### Maximum atomic spin moment and band gap on the k-point mesh of crystals of space group I422

Calculations with r2SCAN in VASP 6.6.1 give the maximum atomic spin moment and band gap on the k-point mesh of the 7 crystals of space group I422 listed here. The geometries come from an earlier relaxation with PBE+U. A gap below 0.1 eV counts as zero. The mean atomic mass in the table is not a result of the calculations but follows directly from the chemical formula.

```
crystal    mean atomic mass (u)  max. spin moment of an atom (μB)  gap on the k-point mesh (eV)
NaLuNi2F8                  38.9                               1.8                           2.3
BaMn2F8                    36.3                               3.8                           3.2
NaLaMn2F8                  35.3                               4.6                           3.6
SrMn2F8                    31.8                               3.8                           3.2
CaMn2F8                    27.4                               3.8                           3.0
MgCo2F8                    26.7                               3.1                           1.1
MgMn2F8                    26.0                               3.8                           2.7
```

Crystals with a larger band gap on the k-point mesh tend to have a larger maximum atomic spin moment as well. NaLuNi2F8 and MgCo2F8 go against this tendency. The band gap on the k-point mesh of NaLuNi2F8 is larger (2.3 eV against 1.1 eV), while its maximum atomic spin moment is smaller: 1.8 μB against 3.1 μB.